### Computed distance to the site's neighbours and change in volume per atom for point defects in crystals that contain gold

For 8 point defects in crystals that contain gold, the distance to the site's neighbours and change in volume per atom were obtained from PBEsol calculations in VASP 6.6.1 and are collected in the following table.

| crystal | crystal structure | defect | mean distance to neighbours (Å) | change in volume (%) |
|---|---|---|---|---|
| In2Ag9Au | P4/mmm | Al-doped, cell of 24 atoms | 2.8638 | -1.4 |
| Li2GaAu | F-43m | Zn-doped, cell of 32 atoms | 2.6590 | 0.0 |
| Li2CdAu | Heusler | Ga-doped, cell of 32 atoms | 2.6662 | -0.6 |
| Ca2AuN | Cmcm | O-doped, cell of 32 atoms | 2.4301 | -0.7 |
| InAu2SnBi2 | R3m | 12.5% As | 2.7771 | -1.9 |
| Zr3Au | Pm-3n | Ni-doped, cell of 32 atoms | 3.0024 | -0.7 |
| Au5Sn | R32 | Lu-doped, cell of 24 atoms | 2.9745 | 1.7 |
| CuAu3 | Cu3Au type | Zn-doped, cell of 32 atoms | 2.8246 | 0.5 |

Of all entries, Lu-doped Au5Sn shows the largest change in volume per atom (1.7 %) and InAu2SnBi2 with 12.5% As the smallest (-1.9 %). Within this set, the distance to the site's neighbours and the change in volume per atom appear to be unrelated.